Calculated band gap and shortest interatomic distance for 13 crystals with the zinc-blende structure (r2SCAN, the unnamed code). The mean atomic mass needs no calculation beyond the formula.

\begin{tabular}{lrrr}
\hline
crystal & mean atomic mass (u) & band gap (eV) & shortest distance (Å) \\
\hline
LiF & 13.0 & 8.66 & 1.858 \\
CaO & 28.0 & 3.76 & 2.257 \\
AlP & 29.0 & 1.93 & 2.372 \\
NaCl & 29.2 & 5.55 & 2.675 \\
ZnS & 48.7 & 2.70 & 2.334 \\
CuCl & 49.5 & 0.97 & 2.320 \\
CaSe & 59.5 & 3.69 & 2.840 \\
YP & 59.9 & 1.94 & 2.723 \\
BeTe & 68.3 & 2.38 & 2.450 \\
CdSe & 95.7 & 1.03 & 2.656 \\
GaSb & 95.7 & 0.41 & 2.655 \\
HgSe & 139.8 & 0.00 & 2.678 \\
InBi & 161.9 & 0.00 & 2.927 \\
\hline
\end{tabular}

The largest shortest interatomic distance in the table is that of InBi (2.927 Å), the smallest that of LiF (1.858 Å). In crystals whose mean atomic mass is higher, the shortest interatomic distance is mostly larger. CdSe goes against this: its mean atomic mass is higher than that of CaSe (95.7 u against 59.5 u), yet its shortest interatomic distance of 2.656 Å is smaller than the 2.840 Å of CaSe.